### Table of lattice parameter c and density for crystals of space group R-3 that contain tellurium

The table lists the lattice parameter c and density of 7 crystals of space group R-3 that contain tellurium, calculated with rev-vdW-DF2 in VASP 6.6.1. Mean atomic masses are given for reference and were obtained from the formulae, not from the calculations.

```
crystal	mean atomic mass (u)	c (Å)	density (g/cm³)
MoSn2Te6	122	17.1469	6.80
SiSbTe3	107	21.2723	5.50
GeSbTe3	115	20.9704	5.92
ZnPTe3	96	20.7653	5.64
FePTe3	94	17.3086	6.70
GeBiTe3	133	21.2107	6.57
CrSnTe3	111	20.3295	6.24
```

On the whole, the density is lower where the lattice parameter c is larger, although the tendency is not strict. An exception is seen for GeBiTe3 and ZnPTe3: GeBiTe3 has the larger lattice parameter c of the two (21.2107 Å against 20.7653 Å), yet its density is higher (6.57 g/cm³ against 5.64 g/cm³).